**The volume per atom, Debye temperature, shear modulus and bulk modulus of crystals of three elements from calculation**

I calculated the volume per atom, Debye temperature, shear modulus and bulk modulus of 13 crystals of three elements with PET-OMat-S, using UPET, and collect the results in the table below.

<table>
<tr><th>crystal</th><th>volume per atom (Å³)</th><th>elastic Debye temperature (K)</th><th>shear modulus (GPa)</th><th>bulk modulus (GPa)</th></tr>
<tr><td>CoRuSi2 (P2_1)</td><td>12.1</td><td>517.0</td><td>94.56</td><td>203.4</td></tr>
<tr><td>Ni3RhRu (Cm)</td><td>12.0</td><td>454.0</td><td>102.57</td><td>224.0</td></tr>
<tr><td>Ge2SnN4 (Pm)</td><td>14.0</td><td>441.0</td><td>55.70</td><td>106.5</td></tr>
<tr><td>HfVO4 (Pmn2_1)</td><td>13.0</td><td>393.6</td><td>47.73</td><td>150.2</td></tr>
<tr><td>NbWMo2 (Heusler)</td><td>16.4</td><td>385.6</td><td>102.54</td><td>244.7</td></tr>
<tr><td>AlCuRh (P3m1)</td><td>13.7</td><td>384.5</td><td>59.43</td><td>147.2</td></tr>
<tr><td>ScAlAs2 (P4/mmm)</td><td>20.1</td><td>371.8</td><td>42.59</td><td>80.3</td></tr>
<tr><td>Si2Ge7Sn (Imm2)</td><td>24.3</td><td>337.9</td><td>41.31</td><td>57.8</td></tr>
<tr><td>SrGaSi (Pmma)</td><td>24.1</td><td>321.3</td><td>33.83</td><td>48.3</td></tr>
<tr><td>KLi2Sb (Heusler)</td><td>23.5</td><td>231.5</td><td>12.32</td><td>24.7</td></tr>
<tr><td>Cd4TeS3 (Pmm2)</td><td>28.4</td><td>198.8</td><td>16.17</td><td>47.0</td></tr>
<tr><td>NiAgP (Pnma)</td><td>14.1</td><td>196.7</td><td>15.25</td><td>125.5</td></tr>
<tr><td>Ga4InBi5 (R3m)</td><td>35.2</td><td>158.1</td><td>16.51</td><td>34.8</td></tr>
</table>

The shear modulus and the bulk modulus broadly go together in this table. A higher shear modulus usually comes with a higher bulk modulus. The trend breaks down for Si2Ge7Sn relative to NiAgP. Its shear modulus is higher, at 41.31 GPa against 15.25 GPa, but its bulk modulus is lower, at 57.8 GPa against 125.5 GPa. Of the crystals in the table, NbWMo2 has the highest bulk modulus, 244.7 GPa, and KLi2Sb has the lowest, 24.7 GPa.